Results for crystals of space group I4_1/a: band gaps

Using VASP with SCAN, we computed the band gaps of 8 crystals of space group I4_1/a. The table gives the values. The structures used here had been relaxed beforehand with r2SCAN. The mean atomic mass was not a result of the calculations. It follows from the formula.

```
crystal,mean atomic mass (u),band gap (eV)
AgReO4,59.7,2.20
BaMoO4,49.5,4.43
BaMoS4,60.3,1.30
NaReO4,45.5,3.85
NaIO4,35.6,2.44
BaMoSe4,91.5,0.79
ZnAu2O4,74.8,1.65
AuSb4,136.8,0.00
```

There was a general trend in the table for the mean atomic mass to be lower when the band gap was larger. The trend did not hold for BaMoO4 and NaIO4: BaMoO4 had the larger band gap (4.43 eV, against 2.44 eV for NaIO4), but its mean atomic mass, 49.5 u, was higher than that of NaIO4, 35.6 u. In the series BaMoO4 4.43 eV, BaMoS4 1.30 eV, BaMoSe4 0.79 eV, where one element moved down its group, the band gap decreased at every step.